# Crystals that contain niobium: volume per atom and density

The table below lists volume per atom and density for 7 crystals that contain niobium, calculated with PBE in VASP.

| crystal | volume per atom (Å³) | density (g/cm³) |
|---|---|---|
| NbPdSe4 (P4/mmm) | 23.0 | 6.20 |
| CaNb (R-3m) | 23.8 | 4.64 |
| BaNb (WC type) | 27.9 | 6.84 |
| NbP (I4_1md) | 16.0 | 6.43 |
| Nb2WS2 (P-6m2) | 22.4 | 6.45 |
| HoNb2As3 (P4mm) | 24.1 | 6.60 |
| YNbN2 (P-3m1) | 12.8 | 6.82 |

At the top of the density range is BaNb with 6.84 g/cm³. At the bottom is CaNb with 4.64 g/cm³. No clear link between density and volume per atom appears in these data. The relation used here is density = 1.6605 × (mean atomic mass in u) / (volume per atom in Å³), with the result in g/cm³. With almost equal density (6.43 g/cm³, 6.45 g/cm³), NbP and Nb2WS2 still differ in volume per atom, at 16.0 Å³ and 22.4 Å³.